Density and Young's modulus of crystals of space group I-4

This covers 11 crystals of space group I-4. For each one the table gives density and Young's modulus, calculated with PET-OMat-S in UPET.

| crystal | density (g/cm³) | Young's modulus (GPa) |
|---|---|---|
| Si9Ge | 2.61 | 143.78 |
| Si9Sn | 2.85 | 131.73 |
| Si9Pb | 3.48 | 124.77 |
| Ga4Si2SeS | 4.00 | 90.06 |
| ScGaCu2Se4 | 4.90 | 45.39 |
| ZnAg2SiSe4 | 5.21 | 47.01 |
| MgCu2GeTe4 | 5.22 | 48.74 |
| AlGaCu2Te4 | 5.42 | 58.86 |
| MnCuAgSiTe4 | 5.43 | 45.28 |
| InAg2BSe4 | 5.65 | 47.15 |
| Ga2HgTe4 | 5.96 | 38.32 |

For Young's modulus, Si9Ge is at the top with 143.78 GPa. Ga2HgTe4 is at the bottom with 38.32 GPa. Young's modulus and density tend to go opposite ways. Where the Young's modulus is higher, the density is usually lower.

The trend breaks for AlGaCu2Te4 and ScGaCu2Se4. Their Young's moduli are 58.86 GPa and 45.39 GPa, their densities 5.42 g/cm³ and 4.90 g/cm³. So AlGaCu2Te4 has the higher Young's modulus but a higher density. Group the crystals by whether they contain silicon. The 6 that do have a mean Young's modulus of 97.11 GPa. The others come to 47.69 GPa. The series Si9Ge 143.78 GPa, Si9Sn 131.73 GPa, Si9Pb 124.77 GPa changes just one element, down a group. The Young's modulus drops each time.